Minimum direct gap, formation energy and effective hole mass across crystals that contain nitrogen

PBEsol calculations in the unnamed plane-wave code gave the minimum direct gap, formation energy and effective hole mass listed here for 8 crystals that contain nitrogen.

\begin{tabular}{lrrrr}
\hline
crystal & structure & minimum direct gap (eV) & formation energy (eV/atom) & hole mass (mₑ) \\
\hline
Sc6InN7 & C2/m & 0.9 & -1.730 & 0.5 \\
Y7AlN8 & Cm & 1.5 & -1.596 & 0.4 \\
Sc4InN5 & Immm & 0.7 & -1.593 & 0.5 \\
Y2ScInN4 & C2/m & 1.4 & -1.358 & 0.7 \\
YSc4BN6 & P3m1 & 1.7 & -1.352 & 2.8 \\
MgWN2 & P6\_3/mmc & 1.7 & -1.054 & 0.4 \\
CaPCN & R3m & 1.7 & -0.399 & 0.4 \\
ScInC3N6 & R3c & 2.7 & -0.374 & 1.2 \\
\hline
\end{tabular}

A higher formation energy tends to go with a larger minimum direct gap. Sc4InN5 and Sc6InN7 are an exception. With -1.593 eV/atom against -1.730 eV/atom, Sc4InN5 has the higher formation energy, yet its minimum direct gap of 0.7 eV is smaller than the 0.9 eV of Sc6InN7. The formation energy ranges from -1.730 eV/atom for Sc6InN7 to -0.374 eV/atom for ScInC3N6.

Calculations like these leave open whether all the crystals can be made. Some of them exist only on paper.